## Crystals of space group Cmcm: calculated formation energy and maximum atomic spin moment

In the table below are the formation energy and maximum atomic spin moment of 10 crystals of space group Cmcm. These values were not taken from elsewhere but calculated by us with PBEsol in the unnamed code.

| crystal | formation energy (eV/atom) | max. spin moment of an atom (μB) |
|---|---|---|
| Fe4Se3F5 | -1.048 | 3.360 |
| Fe4O5 | -1.066 | 3.495 |
| SrYCoO4 | -2.460 | 0.761 |
| MnSeO4 | -0.943 | 3.991 |
| LaMnSi2 | -0.648 | 1.759 |
| MgVO3 | -2.571 | 0.754 |
| FeSeO4 | -0.911 | 1.562 |
| NiMoO4 | -1.548 | 1.524 |
| CeGdCuO4 | -2.746 | 6.786 |
| Fe4S3F5 | -1.143 | 3.509 |

Within this set, the maximum atomic spin moment does not follow the formation energy in any recognisable way.